**Table of gap between filled and empty levels and maximum atomic spin moment for point defects in crystals that contain silicon**

The table lists the gap between filled and empty levels and maximum atomic spin moment of 8 point defects in crystals that contain silicon, calculated with HSE06+D3(BJ) in VASP 6.6.1. The geometries come from an earlier relaxation with PBEsol.

| crystal | crystal structure | defect | gap between filled and empty levels (eV) | max. spin moment of an atom (μB) |
|---|---|---|---|---|
| SiGe5N8 | F-43m | Ga-doped, cell of 28 atoms | 0.0 | 0.1 |
| Si3Ge3N8 | P-6 | In-doped, cell of 28 atoms | 0.0 | 0.2 |
| Si2GeO6 | C2 | Ga-doped, cell of 36 atoms | 0.4 | 0.2 |
| MgSiN2 | Pna2_1 | Ag-doped, cell of 32 atoms | 0.5 | 0.3 |
| Si5GeN8 | R-3m | C-doped, cell of 28 atoms | 0.0 | 0.4 |
| Si2PbC3 | P6_3mc | Pb vacancy, cell of 35 atoms | 0.0 | 0.4 |
| Si4SnC5 | I-4 | Si vacancy, cell of 29 atoms | 1.2 | 0.4 |
| Si3N4 | P6_3/m | Si vacancy, cell of 27 atoms | 0.0 | 0.8 |

In the table, the largest maximum atomic spin moment belongs to the Si vacancy in Si3N4 (0.8 μB) and the smallest maximum atomic spin moment to Ga-doped SiGe5N8 (0.1 μB). No evident pattern links the maximum atomic spin moment to the gap between filled and empty levels among these crystals. The mean maximum atomic spin moment is 0.2 μB for the 4 crystals that contain germanium and 0.5 μB for all others.